# Computed mean nearest-neighbour distance and surface energy in films with (100) faces

The table below lists the mean nearest-neighbour distance and surface energy of 11 films with (100) faces, which I calculated with SevenNet-0 in SevenNet.

| crystal | crystal structure | film | mean nearest-neighbour distance (Å) | surface energy (J/m²) |
|---|---|---|---|---|
| YAlGaN3(100) | P2_1 | 5.1 Å | 1.908 | 1.4 |
| VWN2(100) | Imm2 | 7.1 Å | 2.000 | 1.8 |
| SrCu2O3(100) | Pmmn | 8.0 Å | 2.005 | 0.7 |
| TaNbC2(100) | C2/m | 11.0 Å | 2.176 | 2.8 |
| NiSi(100) | Pnma | 15.3 Å | 2.296 | 1.7 |
| Cu3Se2(100) | P-42_1m | 6.4 Å | 2.352 | 0.8 |
| In3AsPN(100) | Imm2 | 8.0 Å | 2.371 | 0.4 |
| Al8Co3(100) | C2/m | 4.0 Å | 2.385 | 1.2 |
| AlIn2P3(100) | I-4m2 | 6.1 Å | 2.460 | 0.6 |
| Zn2Al5(100) | C2/m | 4.7 Å | 2.690 | 0.7 |
| In4CuAg(100) | I422 | 6.9 Å | 2.770 | 0.4 |

Crystals with a larger mean nearest-neighbour distance mostly had a lower surface energy. This did not hold for TaNbC2(100) compared with YAlGaN3(100). With a larger mean nearest-neighbour distance of 2.176 Å against 1.908 Å, TaNbC2(100) still had a higher surface energy, 2.8 J/m² against 1.4 J/m². Another exception was Zn2Al5(100). Its mean nearest-neighbour distance of 2.690 Å was larger than the 2.371 Å of In3AsPN(100), but its surface energy, 0.7 J/m², was higher than the 0.4 J/m² of In3AsPN(100).